Computed volume per atom, minimum direct gap and density of crystals that contain germanium

Listed below are 14 crystals that contain germanium together with their volume per atom, minimum direct gap and density. These quantities were computed with r2SCAN, and the calculations were run in the unnamed code. The mean atomic mass follows from the formula of each compound and is included for reference, not as a calculated result.

```
crystal,structure,volume per atom (Å³),mean atomic mass (u),minimum direct gap (eV),density (g/cm³)
K2Au2GeSe4,Fddd,28.55,95.63,1.74,5.56
Zn2GeSnAs4,I-4,23.90,77.72,0.48,5.40
Si5Ge6Pb,C2,22.69,65.28,0.75,4.78
GeSn3O8,P312,22.18,46.40,2.85,3.47
Ge3TeS2,P-3m1,21.85,68.27,0.22,5.19
Si3Ge5,R3m,21.73,55.93,0.85,4.27
Si5Ge7,C2,21.57,54.07,0.88,4.16
Si2Ge,C2/m,20.95,42.93,0.74,3.40
GeO2,Fd-3m,20.68,34.88,3.76,2.80
Si4Ge,C2/m,20.61,36.99,1.11,2.98
Ba2ZrGeO6,Fm-3m,13.22,53.45,4.54,6.71
ZrGeO4,C2/m,13.00,37.98,4.58,4.85
Zn4SiGeO8,I-4,11.68,35.02,3.09,4.98
ZnGeO3,Pnma,9.26,37.20,2.76,6.67
```

A larger volume per atom is, for the most part, accompanied by a higher mean atomic mass. GeO2 and ZrGeO4 do not follow the tendency. The volume per atom is 20.68 Å³ for GeO2 and 13.00 Å³ for ZrGeO4, so larger for GeO2, while the mean atomic mass of GeO2 (34.88 u) is lower than that of ZrGeO4 (37.98 u). Calculations of this kind do not establish whether all of these crystals can be synthesized, and some of them exist only as theoretical structures.